The surface energy and density of states near the Fermi level listed here for 10 films with (110) faces that contain palladium are calculated values (PBE, FLEUR).

```
crystal	crystal structure	film	surface energy (J/m²)	DOS within 0.2 eV of the Fermi level (states/eV per atom)
HfPd2(110)	I4/mmm	7.3 Å	1.4	0.56
PdIr(110)	P4/mmm	7.8 Å	2.1	1.41
TiPd(110)	Pmma	9.6 Å	1.8	1.21
MnCoPd2(110)	Pmmm	8.9 Å	1.5	0.99
Ti2Pd(110)	I4/mmm	11.0 Å	1.9	1.26
CoPdSiGe(110)	P4mm	9.3 Å	0.9	0.65
FePd(110)	P4/mmm	9.6 Å	1.8	0.88
Pd(110)	fcc	12.5 Å	1.6	2.31
Al2AgPd(110)	Heusler	11.1 Å	0.8	0.28
InAuPdPt(110)	Pmm2	9.5 Å	0.9	0.39
```

In this table, a higher density of states near the Fermi level usually comes with a higher surface energy. An exception: Pd(110) has a higher density of states near the Fermi level than Ti2Pd(110) (2.31 states/eV per atom against 1.26 states/eV per atom), yet its surface energy is lower (1.6 J/m² against 1.9 J/m²). The surface energy is highest for PdIr(110) (2.1 J/m²) and lowest for Al2AgPd(110) (0.8 J/m²).